**Computed effective electron mass and band gap of crystals of three elements**

Here we have 7 crystals of three elements. Their effective electron mass and band gap were computed with GLLB-SC, using GPAW 26.7.0. For the structures, we relied on a prior relaxation with rev-vdW-DF2. The mean atomic mass in the table is not a calculated result: it follows directly from the chemical formula.

| crystal | structure | electron mass (mₑ) | mean atomic mass (u) | band gap (eV) |
|---|---|---|---|---|
| CdBi4Te7 | P-3m1 | 0.16 | 153 | 0.6 |
| W2Te3Se | P-3m1 | 0.54 | 138 | 0.7 |
| PtAsF | P3m1 | 0.71 | 96 | 0.9 |
| WMoTe4 | P-3m1 | 0.50 | 132 | 1.1 |
| CdGe2I6 | P-3m1 | 0.68 | 113 | 2.8 |
| CdSiCl6 | R3 | 0.84 | 44 | 6.2 |
| ZnPb2F6 | Immm | 0.70 | 66 | 6.6 |

The largest effective electron mass in the table belongs to CdSiCl6 (0.84 mₑ), the smallest to CdBi4Te7 (0.16 mₑ). If you compare crystals two at a time, the one with the larger effective electron mass mostly has the lower mean atomic mass. The tendency does not hold for W2Te3Se and WMoTe4. The effective electron mass is 0.54 mₑ for W2Te3Se and 0.50 mₑ for WMoTe4, while the mean atomic mass is 138 u and 132 u respectively, so the mean atomic mass of W2Te3Se is higher. The 3 crystals that contain tellurium have a mean effective electron mass of 0.40 mₑ, and the others one of 0.73 mₑ.